The table below lists the surface energy and mean nearest-neighbour distance of 9 films with (100) faces that contain carbon, all calculated with PET-MAD-S 1.6 in UPET.

```json
[
  {"crystal": "Hf5TiC6(100)", "crystal structure": "C2/m", "film": "4.8 Å", "surface energy (J/m²)": 3.95, "mean nearest-neighbour distance (Å)": 2.2334},
  {"crystal": "ZrTa5C6(100)", "crystal structure": "C2/m", "film": "14.4 Å", "surface energy (J/m²)": 3.72, "mean nearest-neighbour distance (Å)": 2.1778},
  {"crystal": "Nb2C(100)", "crystal structure": "Pnma", "film": "21.7 Å", "surface energy (J/m²)": 3.19, "mean nearest-neighbour distance (Å)": 2.1637},
  {"crystal": "HfTa4C5(100)", "crystal structure": "C2/m", "film": "18.3 Å", "surface energy (J/m²)": 3.74, "mean nearest-neighbour distance (Å)": 2.1628},
  {"crystal": "ZrTa4C5(100)", "crystal structure": "C2/m", "film": "13.7 Å", "surface energy (J/m²)": 3.63, "mean nearest-neighbour distance (Å)": 2.1405},
  {"crystal": "Hf4TiC5(100)", "crystal structure": "C2/m", "film": "4.6 Å", "surface energy (J/m²)": 4.36, "mean nearest-neighbour distance (Å)": 2.1061},
  {"crystal": "Si2Ge2SnC(100)", "crystal structure": "Imm2", "film": "7.7 Å", "surface energy (J/m²)": 1.25, "mean nearest-neighbour distance (Å)": 2.0822},
  {"crystal": "Si2SnC3(100)", "crystal structure": "Imm2", "film": "4.9 Å", "surface energy (J/m²)": 2.49, "mean nearest-neighbour distance (Å)": 1.8583},
  {"crystal": "CO2(100)", "crystal structure": "P4_12_12", "film": "4.0 Å", "surface energy (J/m²)": -0.73, "mean nearest-neighbour distance (Å)": 1.2349}
]
```

No other crystal in the table reaches the surface energy of Hf4TiC5(100), 4.36 J/m², and none falls below that of CO2(100), -0.73 J/m². Sorting the table by mean nearest-neighbour distance reveals a broad trend: crystals with a larger mean nearest-neighbour distance mostly have a higher surface energy too. The rule does not hold for every pair. ZrTa5C6(100) has a larger mean nearest-neighbour distance than Hf4TiC5(100) (2.1778 Å against 2.1061 Å), yet a lower surface energy (3.72 J/m² against 4.36 J/m²).